The table below lists elastic constant C44, shear modulus and minimum optical phonon frequency for 11 crystals that contain nitrogen, calculated with PET-OMat-S in UPET 0.3.1.

```
crystal    structure  C44 (GPa)  shear modulus (GPa)  min. optical phonon at Γ (cm⁻¹)
ZrMo2N3       P6_322        202               151.46                              128
HfTiNbN3        P3m1        174               126.65                              112
Sc5TiN6        P-3m1        152               157.76                              114
Ti2TaC2N        I4mm        151               175.04                              169
TaNb4N5         R-3m        148                72.41                               72
HfCrCN           R3m        135               140.08                              141
ScAl2GaN4        R3m        114               138.02                              120
ZrNb3C2N2       P3m1        101               133.73                              100
YAlInN3         P3m1         86                80.89                              103
Y2ScGaN4        R-3m         66                62.57                               61
Nb3Mo3CN5       P4mm         33                97.96                               39
```

In most cases, the crystal with the higher minimum optical phonon frequency also has the higher shear modulus. The tendency breaks for TaNb4N5 and Nb3Mo3CN5. Although the minimum optical phonon frequency of TaNb4N5 (72 cm⁻¹) is higher than that of Nb3Mo3CN5 (39 cm⁻¹), the shear modulus of TaNb4N5 (72.41 GPa) is lower than that of Nb3Mo3CN5 (97.96 GPa). A further exception is HfCrCN against Sc5TiN6. HfCrCN has 141 cm⁻¹ for minimum optical phonon frequency and Sc5TiN6 has 114 cm⁻¹, so HfCrCN has the higher minimum optical phonon frequency, while the shear modulus of HfCrCN (140.08 GPa) is lower than that of Sc5TiN6 (157.76 GPa). Minimum optical phonon frequency ranges from 39 cm⁻¹ for Nb3Mo3CN5 to 169 cm⁻¹ for Ti2TaC2N.